**Values of minimum direct gaps for crystals that contain potassium**

The table lists the minimum direct gaps of 11 crystals that contain potassium, calculated with PBE0@PBE in GPAW. All structures used here had previously been relaxed with PBE. The mean atomic mass comes from the formula, not from the calculations.

```
crystal              minimum direct gap (eV)  mean atomic mass (u)
K2Te (antifluorite)                    3.577                  68.6
K3P (P6_3/mmc)                         1.425                  37.1
K5ICl4 (P4/mmm)                        5.540                  46.4
KAuC2N2 (R-3)                          4.594                  48.0
K3S2O (P3)                             3.599                  32.9
KSrCO3F (P-6m2)                        6.618                  29.4
KSbO3 (R-3)                            5.124                  41.8
KLaHf2O6 (P4/mmm)                      6.136                  63.1
K4SnS4 (P-43m)                         3.598                  44.8
KIO4 (I4_1/a)                          5.227                  38.3
KLiTa2O6 (R3)                          5.148                  50.4
```

The mean atomic mass does not follow the minimum direct gap in any clear way here. At the extremes of minimum direct gap stand KSrCO3F with 6.618 eV and K3P with 1.425 eV.